The density and volume per atom of crystals of space group R-3m compared

Here we look at 6 crystals of space group R-3m. Their density and volume per atom, given in the table, come from calculations with PBEsol+U carried out in SIESTA. The mean atomic mass is fixed by the formula, so it is not among the calculated results.

```
crystal  density (g/cm³)  mean atomic mass (u)  volume per atom (Å³)
LaCuO2             5.451                 58.61                17.854
YCuO2              5.055                 46.11                15.148
NaInO2             5.590                 42.45                12.610
MnO                5.356                 35.47                10.995
NaCoO2             5.055                 28.48                 9.355
NiO                6.831                 37.35                 9.079
```

If we order the crystals by mean atomic mass, the volume per atom mostly increases along the list, so a higher mean atomic mass tends to come with a larger volume per atom. One exception is NiO compared with MnO. Its mean atomic mass of 37.35 u exceeds the 35.47 u of MnO, while its volume per atom of 9.079 Å³ is smaller than the 10.995 Å³ of MnO. Of all the crystals in the table, LaCuO2 has the largest volume per atom, 17.854 Å³, and NiO the smallest, 9.079 Å³.